**Mean nearest-neighbour distance and density of crystals that contain aluminium**

The values in this table were calculated, not taken from elsewhere: mean nearest-neighbour distance and density for 7 crystals that contain aluminium, from rev-vdW-DF2 runs in VASP. The mean atomic mass did not need a calculation and simply followed from the chemical formula.

| crystal | structure | mean atomic mass (u) | mean nearest-neighbour distance (Å) | density (g/cm³) |
|---|---|---|---|---|
| AlB5As6 | Pm | 44.21 | 2.1081 | 4.782 |
| AlBAs2 | Amm2 | 46.91 | 2.0618 | 3.590 |
| Al8Se7S | Pm | 50.04 | 2.4401 | 3.370 |
| Al2SbAs | P4/mmm | 62.66 | 2.7693 | 4.880 |
| AlRh | CsCl type | 64.95 | 2.5884 | 8.079 |
| AlBr3 | R-3 | 66.67 | 2.5150 | 4.104 |
| AlPd3Pb2Cl2 | Imm2 | 103.94 | 2.6338 | 7.612 |

AlRh had the highest density in the table (8.079 g/cm³), and Al8Se7S had the lowest density (3.370 g/cm³). Crystals with a higher density mostly had a larger mean nearest-neighbour distance as well. One exception was AlRh: its density was higher than that of Al2SbAs (8.079 g/cm³ against 4.880 g/cm³), yet its mean nearest-neighbour distance was smaller (2.5884 Å against 2.7693 Å).